**Band gaps of crystals that contain germanium**

Values of band gaps for 13 crystals that contain germanium follow. They were calculated with HISS in the unnamed plane-wave code. Geometries come from a prior relaxation with HSE06. The formula alone gives the mean atomic mass. It is not a calculated result.

```
crystal            mean atomic mass (u)  band gap (eV)
SrGeF6 (Fm-3m)                    34.28          9.900
MgGeO3 (R-3)                      28.99          7.173
GeO2 (P4_12_12)                   34.88          6.628
GeO2 (P3_121)                     34.88          6.619
Ca2Ge3O8 (C2/m)                   32.77          6.122
GeN2 (Pa-3)                       33.55          4.726
K2Ge2Pb2O7 (P-3)                  57.68          4.619
GeSe2 (I-42d)                     76.86          3.004
MgGeS3 (R-3)                      38.62          2.207
Cu2HgGeS4 (I-42m)                 66.07          1.652
Ga2GeTe (I-42d)                   84.92          1.283
MgGeSe3 (R-3)                     66.77          0.885
In2GeTe (I-42d)                  107.47          0.656
```

SrGeF6 has the largest band gap (9.900 eV), In2GeTe the smallest band gap (0.656 eV). Crystals with a larger band gap mostly have a lower mean atomic mass. GeO2 (P4_12_12) is an exception: its band gap is larger than that of GeN2 (6.628 eV against 4.726 eV), yet its mean atomic mass is higher (34.88 u against 33.55 u).